Table of distance to the site's neighbours, substitution energy and maximum gap near the Fermi level, calculated with PBEsol in VASP, covering 13 aluminium-doped crystals that contain carbon.

```json
[
  {"crystal": "Sn2PbC3", "crystal structure": "P3m1", "defect": "Al-doped, cell of 24 atoms", "mean distance to neighbours (Å)": 2.065, "substitution energy (eV)": -0.6, "max. gap near the Fermi level (eV)": 0.2},
  {"crystal": "GeC3O8", "crystal structure": "C2", "defect": "Al-doped, cell of 24 atoms", "mean distance to neighbours (Å)": 1.740, "substitution energy (eV)": -4.6, "max. gap near the Fermi level (eV)": 4.2},
  {"crystal": "SiCO4", "crystal structure": "P2_1", "defect": "Al-doped, cell of 24 atoms", "mean distance to neighbours (Å)": 1.747, "substitution energy (eV)": -4.2, "max. gap near the Fermi level (eV)": 5.8},
  {"crystal": "SiC5", "crystal structure": "P3m1", "defect": "Al-doped, +0.75% biaxial strain in the (0001) plane, cell of 54 atoms", "mean distance to neighbours (Å)": 1.878, "substitution energy (eV)": 2.9, "max. gap near the Fermi level (eV)": 0.8},
  {"crystal": "Si5SnC6", "crystal structure": "Pm", "defect": "Al-doped, cell of 24 atoms", "mean distance to neighbours (Å)": 1.997, "substitution energy (eV)": 1.5, "max. gap near the Fermi level (eV)": 1.0},
  {"crystal": "ZrSiC2", "crystal structure": "R3m", "defect": "Al-doped, cell of 28 atoms", "mean distance to neighbours (Å)": 2.107, "substitution energy (eV)": 0.8, "max. gap near the Fermi level (eV)": 1.0},
  {"crystal": "Si3SnC4", "crystal structure": "P-43m", "defect": "Al-doped, cell of 32 atoms", "mean distance to neighbours (Å)": 1.987, "substitution energy (eV)": -0.9, "max. gap near the Fermi level (eV)": 1.6},
  {"crystal": "SiC", "crystal structure": "P6_3mc", "defect": "Al-doped, cell of 32 atoms", "mean distance to neighbours (Å)": 1.976, "substitution energy (eV)": 1.8, "max. gap near the Fermi level (eV)": 1.9},
  {"crystal": "C", "crystal structure": "Ia-3", "defect": "Al-doped, cell of 32 atoms", "mean distance to neighbours (Å)": 1.870, "substitution energy (eV)": 5.2, "max. gap near the Fermi level (eV)": 1.5},
  {"crystal": "TiSiC2", "crystal structure": "P3m1", "defect": "Al-doped, cell of 36 atoms", "mean distance to neighbours (Å)": 1.994, "substitution energy (eV)": 1.5, "max. gap near the Fermi level (eV)": 1.2},
  {"crystal": "Si4SnC5", "crystal structure": "Cm", "defect": "Al-doped, cell of 30 atoms", "mean distance to neighbours (Å)": 2.002, "substitution energy (eV)": 1.4, "max. gap near the Fermi level (eV)": 1.0},
  {"crystal": "HfSiC2", "crystal structure": "P3m1", "defect": "Al-doped, cell of 36 atoms", "mean distance to neighbours (Å)": 2.079, "substitution energy (eV)": 1.2, "max. gap near the Fermi level (eV)": 0.6},
  {"crystal": "SiPbC2", "crystal structure": "P3m1", "defect": "Al-doped, cell of 36 atoms", "mean distance to neighbours (Å)": 2.091, "substitution energy (eV)": 0.2, "max. gap near the Fermi level (eV)": 0.3}
]
```

No clear trend links the maximum gap near the Fermi level to the substitution energy here. The highest substitution energy in the table is that of Al-doped C (5.2 eV), the lowest that of Al-doped GeC3O8 (-4.6 eV).

Defects are neutral. Energies refer to atoms exchanged with the pure elements.